### Point defects in crystals that contain indium, calculated outward shift of the neighbours and maximum shift of a host atom

Each row gives outward shift of the neighbours and maximum shift of a host atom for one of 13 point defects in crystals that contain indium. The numbers were calculated with r2SCAN, using the unnamed code.

```
crystal       crystal structure                                                             defect  mean outward shift of neighbours (Å)  max. shift of a host atom (Å)
Ga2In3As3P2                 R3m                Ga vacancy (next to 1 As and 3 P), cell of 29 atoms                                 -0.57                          2.128
In5Sb2AsP2                  R3m               In vacancy (next to 1 As and 3 Sb), cell of 29 atoms                                 -0.48                          0.553
Ga3InAs4                  P-43m                                       As vacancy, cell of 31 atoms                                 -0.24                          0.933
Al2Ga2In3Sb7                R3m                  Ga-on-Sb antisite (site 4 of 7), cell of 42 atoms                                 -0.18                          0.282
Ga2In3As5                   R3m                         As vacancy (site 4 of 5), cell of 39 atoms                                 -0.13                          0.774
InGaZnO4                    R3m                O vacancy (next to 1 Ga and 3 Zn), cell of 27 atoms                                 -0.11                          0.206
Mg2AlIn                    P2/m  Al-on-Mg antisite (next to 4 Al, 2 In and 6 Mg), cell of 32 atoms                                 -0.04                          0.094
Zn3AlInO6                   R3m                          O vacancy (site 4 of 6), cell of 32 atoms                                  0.00                          0.025
AlIn5As6                     Cm                  Al-on-As antisite (site 1 of 6), cell of 24 atoms                                  0.03                          0.077
ScInN2                   P4/mmm                N vacancy (next to 2 In and 4 Sc), cell of 31 atoms                                  0.04                          0.152
Al2GaIn2P5                  R3m                         Al vacancy (site 2 of 2), cell of 29 atoms                                  0.06                          0.094
Nb15In                    Pm-3m                  In-on-Nb antisite (site 3 of 4), cell of 32 atoms                                  0.08                          0.078
In4SbAs3                     Cm                  Sb-on-As antisite (site 2 of 4), cell of 32 atoms                                  0.12                          0.160
```

The largest maximum shift of a host atom in the table belongs to the Ga vacancy in Ga2In3As3P2, at 2.128 Å. The smallest belongs to the O vacancy in Zn3AlInO6, at 0.025 Å. The maximum shift of a host atom and the outward shift of the neighbours tend to move in opposite directions. Compare the Sb-on-As antisite in In4SbAs3 (maximum shift of a host atom 0.160 Å, outward shift of the neighbours 0.12 Å) with the O vacancy in Zn3AlInO6 (maximum shift of a host atom 0.025 Å, outward shift of the neighbours 0.00 Å). Here the crystal with the larger maximum shift of a host atom has the larger outward shift of the neighbours.